Elastic constant C12, lattice parameter a and maximum atomic spin moment of crystals of space group Fm-3m

The following table contains calculated elastic constant C12, lattice parameter a and maximum atomic spin moment for 7 crystals of space group Fm-3m. All calculations used HSE06 and were run in the unnamed code.

| crystal | C12 (GPa) | a (Å) | max. spin moment of an atom (μB) |
|---|---|---|---|
| BaMnF6 | 11.45 | 8.77 | 2.655 |
| SrMnF6 | 11.64 | 8.42 | 2.647 |
| CaMnF6 | 14.42 | 8.11 | 2.639 |
| Ba2AlRuO6 | 132.62 | 7.87 | 1.768 |
| MnZnF6 | 44.19 | 7.64 | 2.641 |
| MgMnF6 | 27.98 | 7.56 | 2.622 |
| Ca2AlRuO6 | 119.93 | 7.56 | 1.779 |

Ba2AlRuO6 shows the highest elastic constant C12 of all entries, 132.62 GPa. At the other end of the range lies BaMnF6, with 11.45 GPa. There is a general tendency for the elastic constant C12 to decrease as the maximum atomic spin moment increases.

MnZnF6 and CaMnF6 depart from this trend: MnZnF6 has the larger maximum atomic spin moment (2.641 μB against 2.639 μB), yet its elastic constant C12 is higher (44.19 GPa against 14.42 GPa). The elastic constant C12 falls steadily on going down the group in the series MgMnF6 27.98 GPa, CaMnF6 14.42 GPa, SrMnF6 11.64 GPa, BaMnF6 11.45 GPa.